Crystals that contain sulfur: calculated formation energy, volume per atom, band gap and density

The table lists the formation energy, volume per atom, band gap and density of 10 crystals that contain sulfur, calculated with HSE06 in VASP.

| crystal | structure | formation energy (eV/atom) | volume per atom (Å³) | band gap (eV) | density (g/cm³) |
|---|---|---|---|---|---|
| HgPbSeS | P3m1 | −0.287 | 32.4 | 1.170 | 6.64 |
| GaHgSbS | R3m | −0.298 | 27.5 | 0.266 | 6.39 |
| Sn2PbS3 | P-3m1 | −0.396 | 25.2 | 0.000 | 5.94 |
| Pb8TeSe3S4 | Pm | −0.551 | 28.5 | 0.749 | 7.82 |
| ZnCd3Te2SeS | Pm | −0.612 | 29.6 | 0.823 | 5.40 |
| GaCd2CuS4 | I-42m | −0.710 | 22.2 | 1.923 | 4.55 |
| AlCdPS | R3m | −0.739 | 22.5 | 2.832 | 3.73 |
| ScInCu2S4 | P222_1 | −0.978 | 21.4 | 2.151 | 4.03 |
| Al2TeS2 | I4_1md | −1.001 | 25.7 | 3.571 | 3.18 |
| Zr2HfTiS2O6 | C2 | −2.809 | 16.6 | 2.360 | 4.75 |

Where the band gap is larger, the density is usually lower, although the relation is not strict. HgPbSeS and Sn2PbS3 run against this trend. The band gap of HgPbSeS is larger (1.170 eV versus 0.000 eV), while its density is higher (6.64 g/cm³ versus 5.94 g/cm³). Splitting the table, the 3 crystals that contain lead give a mean density of 6.80 g/cm³, while the others give 4.58 g/cm³. Of the crystals listed, Pb8TeSe3S4 has the highest density (7.82 g/cm³) and Al2TeS2 the lowest (3.18 g/cm³).

Whether each of these crystals can actually be made is not settled by such calculations. Some are known only on paper.